## Computed volume per atom, density of states near the Fermi level and Fermi velocity for crystals of two elements

The 7 crystals of two elements in the table below were treated with PBEsol in SIESTA 5.4.2, and their calculated volume per atom, density of states near the Fermi level and Fermi velocity are listed.

| crystal | structure | volume per atom (Å³) | DOS within 0.2 eV of the Fermi level (states/eV per atom) | mean Fermi velocity (×10⁵ m/s) |
|---|---|---|---|---|
| Au3Pb | Fm-3m | 19.9 | 0.24 | 10.78 |
| CdAg | Fd-3m | 18.3 | 0.25 | 14.94 |
| TaRu | CsCl type | 15.5 | 1.49 | 3.15 |
| PdO | zinc blende | 13.8 | 1.59 | 3.07 |
| FeNi | WC type | 10.7 | 0.85 | 3.33 |
| NiSn | NiAs type | 17.0 | 0.52 | 6.99 |
| TiAl2 | fluorite | 19.9 | 0.65 | 4.10 |

A higher density of states near the Fermi level is, on the whole, accompanied by a smaller volume per atom. TiAl2 and CdAg depart from this pattern: with 0.65 states/eV per atom against 0.25 states/eV per atom, TiAl2 has the higher density of states near the Fermi level, yet its volume per atom of 19.9 Å³ is larger than the 18.3 Å³ found for CdAg.